The table below lists the mean nearest-neighbour distance and band gap of 7 crystals of space group P6_3/mmc, calculated with vdW-DF3-opt1 in Quantum ESPRESSO 7.5. Keep in mind that the mean atomic mass comes from the formula alone, not from the calculations.

```
crystal  mean atomic mass (u)  mean nearest-neighbour distance (Å)  band gap (eV)
TiTe2                   101.0                                2.781           0.00
HgSe                    139.8                                2.641           0.00
ZrNi2Sn                  81.8                                2.597           0.00
ZrAlNi2                  58.9                                2.501           0.00
Si                       28.1                                2.356           0.40
BP                       20.9                                1.854           0.59
BN                       12.4                                1.449           4.16
```

TiTe2 has the largest mean nearest-neighbour distance in the table, 2.781 Å, and BN the smallest, 1.449 Å. The mean atomic mass and the mean nearest-neighbour distance broadly follow each other in this table: where one is higher, the other is mostly larger. Against the tendency, the mean nearest-neighbour distance of HgSe is smaller than that of TiTe2 (2.641 Å against 2.781 Å), even though HgSe has the higher mean atomic mass (139.8 u against 101.0 u).